**Computed mean nearest-neighbour distance, Grüneisen parameter and entropy at 298 K for crystals of three elements**

Here are 10 crystals of three elements. Their mean nearest-neighbour distance, Grüneisen parameter and entropy at 298 K were calculated with PET-OMAD-S in UPET 0.3.1.

```
crystal,mean nearest-neighbour distance (Å),Grüneisen parameter at 300 K,entropy at 298 K (J/(K·mol of atoms))
CsRb3F4 (Pm-3m),2.856,1.6,43
In4SbAs3 (P-43m),2.671,0.7,41
Cu6AuPt (Fm-3m),2.607,2.5,35
Cd3HgS4 (P-4m2),2.526,0.4,38
LuTiN2 (P4/mmm),2.208,3.1,19
ScInN2 (P3m1),2.110,0.6,20
ScInN2 (P-4m2),2.109,0.6,20
ScGaN2 (Cm),1.985,1.0,17
SiGe3C4 (P-43m),1.929,0.8,13
In3BN4 (P-43m),1.824,1.0,18
```

The largest mean nearest-neighbour distance belongs to CsRb3F4 (2.856 Å) and the smallest to In3BN4 (1.824 Å). Crystals with a larger mean nearest-neighbour distance mostly have a higher entropy at 298 K too. LuTiN2 breaks the pattern relative to ScInN2 (P-4m2), with a larger mean nearest-neighbour distance (2.208 Å vs 2.109 Å) but a lower entropy at 298 K (19 J/(K·mol of atoms) vs 20 J/(K·mol of atoms)).